This table holds surface energy, electron affinity and band gap of 10 films with (11-20) faces that contain sulfur, each computed with LDA using GPAW 26.7.0.

| crystal | crystal structure | film | surface energy (J/m²) | electron affinity (eV) | band gap (eV) |
|---|---|---|---|---|---|
| Pb3SeS2(11-20) | P-3m1 | 8.4 Å | 0.44 | 3.7 | 1.1 |
| MgHgS2(11-20) | R3m | 8.1 Å | 0.52 | 4.6 | 1.7 |
| Zn4SeS3(11-20) | P3m1 | 9.5 Å | 0.55 | 3.8 | 2.3 |
| In2SiS(11-20) | R3m | 4.3 Å | 0.46 | 4.0 | 1.3 |
| Pb3TeSeS(11-20) | P3m1 | 4.3 Å | 0.34 | 3.6 | 1.4 |
| MgCdS2(11-20) | P3m1 | 8.1 Å | 0.58 | 4.1 | 2.4 |
| In2S3(11-20) | R-3 | 6.5 Å | 0.42 | 4.9 | 1.6 |
| Mg2SeS(11-20) | R3m | 6.1 Å | 0.66 | 3.5 | 2.7 |
| Hg3TeS2(11-20) | P3m1 | 4.3 Å | 0.22 | 4.3 | 1.2 |
| MgSnSeS(11-20) | R3m | 7.8 Å | 0.52 | 3.7 | 1.2 |

The band gap is largest for Mg2SeS(11-20) and smallest for Pb3SeS2(11-20), at 2.7 eV and 1.1 eV. As a rule, though not without exceptions, a crystal with a higher surface energy also has a larger band gap. Not every pair follows this. For MgSnSeS(11-20) the surface energy is 0.52 J/m², for In2S3(11-20) it is 0.42 J/m², yet the band gap of MgSnSeS(11-20), at 1.2 eV, is smaller than the 1.6 eV of In2S3(11-20). The mean band gap is 2.0 eV among the 4 crystals that contain magnesium and 1.5 eV among the rest.